Maximum atomic spin moment and maximum gap near the Fermi level computed for a set of point defects in crystals that contain germanium

We calculated the maximum atomic spin moment and maximum gap near the Fermi level of 14 point defects in crystals that contain germanium with PBE. The runs were done in SIESTA 5.4.2. The table below collects the results. Structural relaxation preceded these calculations and used PBEsol.

| crystal | crystal structure | defect | max. spin moment of an atom (μB) | max. gap near the Fermi level (eV) |
|---|---|---|---|---|
| CaGeN2 | I-42d | B-doped, cell of 32 atoms | 0.14 | 2.908 |
| Mg2GeSnO6 | R3 | Bi-doped, cell of 40 atoms | 0.17 | 1.341 |
| Ge2SiN4 | I-42d | 25% In | 0.17 | 1.575 |
| SiGe3O8 | C2/m | Bi-doped, cell of 36 atoms | 0.19 | 0.836 |
| SiGeN2O | Cm | 16.7% Al | 0.24 | 3.227 |
| Na2GeO3 | Cmc2_1 | Sb-doped, cell of 36 atoms | 0.25 | 1.815 |
| Hf3Ge3N8 | R3 | N vacancy (next to 1 Ge and 2 Hf), cell of 27 atoms | 0.33 | 1.109 |
| ZrHfTiGeO8 | I-4 | Li interstitial, cell of 25 atoms | 0.39 | 3.143 |
| Ge3N4 | P31c | N interstitial, cell of 29 atoms | 0.43 | 0.754 |
| Mg2SiGeO6 | R3 | Au-doped, cell of 40 atoms | 0.49 | 2.223 |
| Hf2SiGeO8 | I-4m2 | Ta-doped, cell of 48 atoms | 0.58 | 3.989 |
| Si2GeN4 | Pm | 6.25% C | 0.70 | 2.454 |
| Li2ZnGeO4 | Pc | 12.5% N | 0.72 | 1.904 |
| Si3Ge3N8 | P-6 | Ge vacancy, cell of 27 atoms | 0.77 | 2.590 |

At 3.989 eV, Ta-doped Hf2SiGeO8 shows the largest maximum gap near the Fermi level of the set. The N interstitial in Ge3N4 shows the smallest, with 0.754 eV. The table gives no clear link between the maximum gap near the Fermi level and the maximum atomic spin moment.